## Distance to the site's neighbours, change in volume per atom and substitution energy of gallium-doped crystals

For 14 gallium-doped crystals, the distance to the site's neighbours, change in volume per atom and substitution energy given here were calculated with PBEsol, using CP2K.

```
crystal   crystal structure                      defect  mean distance to neighbours (Å)  change in volume (%)  substitution energy (eV)
HfB2                 P6/mmm  Ga-doped, cell of 24 atoms                           1.9866                 4.518                      3.28
W2B                  I4/mcm  Ga-doped, cell of 24 atoms                           2.4754                 3.064                      2.52
ZnCdSeS                 R3m  Ga-doped, cell of 32 atoms                           2.4602                 1.288                      0.95
HgZnTe2                 R3m  Ga-doped, cell of 28 atoms                           2.7897                 1.257                      0.81
Ti5Si3             P6_3/mcm  Ga-doped, cell of 32 atoms                           2.7286                 0.469                      0.85
Si7Ge                    Pm  Ga-doped, cell of 32 atoms                           2.4089                 0.281                      0.42
AlBSb2                  R3m  Ga-doped, cell of 28 atoms                           2.5940                -0.257                     -0.14
Hg2TeSe                 R3m  Ga-doped, cell of 28 atoms                           2.5616                -0.728                     -0.20
InNi3Sn2             P6/mmm  Ga-doped, cell of 36 atoms                           2.5460                -0.813                     -0.05
CaSb2                  Cmcm  Ga-doped, cell of 24 atoms                           3.0962                -0.877                      0.41
CdSnSb2                 R3m  Ga-doped, cell of 28 atoms                           2.6816                -0.969                     -0.32
InAgSe2               I-42d  Ga-doped, cell of 40 atoms                           2.4581                -1.138                     -0.12
InAs               wurtzite  Ga-doped, cell of 36 atoms                           2.5105                -1.169                     -0.10
AgSnSe2                R-3m  Ga-doped, cell of 28 atoms                           2.7327                -1.898                      0.15
```

Crystals with a larger change in volume per atom mostly also have a higher substitution energy. Not every pair follows the pattern. For Ga-doped Hg2TeSe and Ga-doped AgSnSe2, the changes in volume per atom are -0.728 % and -1.898 %, so Ga-doped Hg2TeSe has the larger change in volume per atom, yet the substitution energies are -0.20 eV and 0.15 eV, and the substitution energy of Ga-doped Hg2TeSe is the lower one. Ga-doped HfB2 shows the highest substitution energy in the table (3.28 eV), while the lowest belongs to Ga-doped CdSnSb2 (-0.32 eV). Averaged over the 3 crystals that contain boron, the substitution energy is 1.89 eV, compared with 0.25 eV for the rest.

These are neutral defects, and the energies assume that atoms are exchanged with the pure elements.